Below are the transverse speed of sound, elastic constant C12 and shear modulus of 6 crystals that contain lanthanum, obtained from rev-vdW-DF2 calculations in CP2K 2026.2.

<table>
<tr><th>crystal</th><th>transverse speed of sound (km/s)</th><th>C12 (GPa)</th><th>shear modulus (GPa)</th></tr>
<tr><td>LaPd3 (Cu3Au type)</td><td>2.2</td><td>88.9</td><td>49</td></tr>
<tr><td>LaH2 (fluorite)</td><td>2.6</td><td>56.9</td><td>34</td></tr>
<tr><td>LaSn3 (Cu3Au type)</td><td>1.8</td><td>42.5</td><td>23</td></tr>
<tr><td>LaPb3 (Cu3Au type)</td><td>1.4</td><td>38.8</td><td>18</td></tr>
<tr><td>LaZn (CsCl type)</td><td>2.0</td><td>37.3</td><td>26</td></tr>
<tr><td>LaIn3 (Cu3Au type)</td><td>2.0</td><td>35.1</td><td>29</td></tr>
</table>

No crystal in the table exceeds LaH2 in transverse speed of sound, at 2.6 km/s, and none falls below LaPb3, at 1.4 km/s. Ordered by shear modulus, the crystals fall roughly into the same order of transverse speed of sound. One departure from this trend concerns LaPd3 and LaH2. Although the shear modulus of LaPd3 is higher (49 GPa versus 34 GPa), its transverse speed of sound is lower (2.2 km/s versus 2.6 km/s).